The table lists the formation energies of 12 crystals that contain mercury, calculated with PET-MAD-S 1.6 in UPET 0.3.1. The mean atomic mass is not a calculated result but follows directly from the formula. Whether every crystal listed here can be synthesized is not established by these calculations. Some are known only as hypothetical structures.

| crystal | mean atomic mass (u) | formation energy (eV/atom) |
|---|---|---|
| Hg2SnTeSe2 (Imm2) | 134 | -0.206 |
| SrHg2As2 (R-3m) | 128 | -0.399 |
| Hg5Se2S3 (R3m) | 126 | -0.232 |
| TiCu2HgTe4 (I-42m) | 111 | -0.323 |
| HgGeTeS (P4/mmm) | 108 | -0.001 |
| KNaHgTe2 (P-4m2) | 104 | -0.586 |
| MgHgSe2 (P3m1) | 96 | -0.851 |
| MgHgSe2 (P6_3mc) | 96 | -0.851 |
| Mg4HgTe5 (R3m) | 94 | -0.909 |
| HgF2 (fluorite) | 80 | -1.631 |
| Zn2HgS3 (Imm2) | 71 | -0.748 |
| MgZnCdHgS4 (P3) | 66 | -0.915 |

The mean atomic mass and the formation energy tend to rise together: a higher mean atomic mass usually comes with a higher formation energy. SrHg2As2 does not follow this tendency: its mean atomic mass is higher than that of HgGeTeS (128 u compared with 108 u), yet its formation energy is lower (-0.399 eV/atom compared with -0.001 eV/atom).

The comparison of Mg4HgTe5 with Zn2HgS3 likewise departs from the trend: with a higher mean atomic mass of 94 u against 71 u, Mg4HgTe5 still has a lower formation energy, -0.909 eV/atom compared with -0.748 eV/atom. Of the crystals in the table, 5 contain tellurium. Their mean formation energy is -0.405 eV/atom, while the others average -0.804 eV/atom.